Point defects in crystals that contain zirconium: gap between filled and empty levels and maximum atomic spin moment

Below are gap between filled and empty levels and maximum atomic spin moment for 9 point defects in crystals that contain zirconium. Every value comes from LAK calculations done in VASP 6.6.1. Structures were relaxed beforehand with PBE.

| crystal | crystal structure | defect | gap between filled and empty levels (eV) | max. spin moment of an atom (μB) |
|---|---|---|---|---|
| ZrHf3O8 | P1 | Hf vacancy (site 1 of 3), cell of 23 atoms | 0.000 | 0.71 |
| ZrHfSi2O8 | I-4 | In-doped, cell of 24 atoms | 0.000 | 0.10 |
| BaZrO3 | cubic perovskite | V-doped, cell of 40 atoms | 0.000 | 1.03 |
| ZrTiO4 | P2_1 | Bi-doped, cell of 24 atoms | 0.078 | 0.17 |
| Zr3HfO8 | Amm2 | Nb-doped, cell of 24 atoms | 0.538 | 0.78 |
| Zr3GeO8 | I-42m | 16.7% V | 1.058 | 0.99 |
| ZrO2 | I4_1/amd | Zr vacancy, cell of 29 atoms | 1.094 | 0.63 |
| ZrP2O7 | Pa-3 | Cl-doped, cell of 40 atoms | 1.568 | 0.28 |
| Zr3Ge3N8 | R3 | C-doped, cell of 28 atoms | 1.593 | 0.45 |

Those that contain hafnium, 3 in number, average a gap between filled and empty levels of 0.179 eV. For the other crystals the mean is 0.899 eV. For this set, maximum atomic spin moment shows no obvious dependence on gap between filled and empty levels.